Results for crystals that contain cobalt: maximum atomic spin moment and volume per atom

Here we summarize r2SCAN+rVV10 calculations in the unnamed code of the maximum atomic spin moment and volume per atom for 9 crystals that contain cobalt. Unlike the other columns, the mean atomic mass is taken from the formula rather than calculated.

```json
[
  {"crystal": "BaSrCo4O6", "structure": "C2/m", "max. spin moment of an atom (μB)": 0.92, "volume per atom (Å³)": 13.72, "mean atomic mass (u)": 46},
  {"crystal": "Ga2CoO4", "structure": "spinel", "max. spin moment of an atom (μB)": 2.45, "volume per atom (Å³)": 10.28, "mean atomic mass (u)": 37},
  {"crystal": "CoBr2", "structure": "CdI2 type", "max. spin moment of an atom (μB)": 2.58, "volume per atom (Å³)": 24.31, "mean atomic mass (u)": 73},
  {"crystal": "CoCl2", "structure": "C2/m", "max. spin moment of an atom (μB)": 2.60, "volume per atom (Å³)": 20.48, "mean atomic mass (u)": 43},
  {"crystal": "CoCl2", "structure": "CdI2 type", "max. spin moment of an atom (μB)": 2.60, "volume per atom (Å³)": 20.45, "mean atomic mass (u)": 43},
  {"crystal": "Co2As2O7", "structure": "C2/m", "max. spin moment of an atom (μB)": 2.67, "volume per atom (Å³)": 11.78, "mean atomic mass (u)": 35},
  {"crystal": "Fe7Co", "structure": "Fm-3m", "max. spin moment of an atom (μB)": 2.90, "volume per atom (Å³)": 11.81, "mean atomic mass (u)": 56},
  {"crystal": "FeCo3", "structure": "Cu3Au type", "max. spin moment of an atom (μB)": 2.90, "volume per atom (Å³)": 10.95, "mean atomic mass (u)": 58},
  {"crystal": "Sr3Fe2CoO6", "structure": "P4/mmm", "max. spin moment of an atom (μB)": 3.23, "volume per atom (Å³)": 13.29, "mean atomic mass (u)": 44}
]
```

The maximum atomic spin moment and the volume per atom do not show any clear connection across these crystals. The maximum atomic spin moment is largest for Sr3Fe2CoO6, with 3.23 μB, and smallest for BaSrCo4O6, with 0.92 μB.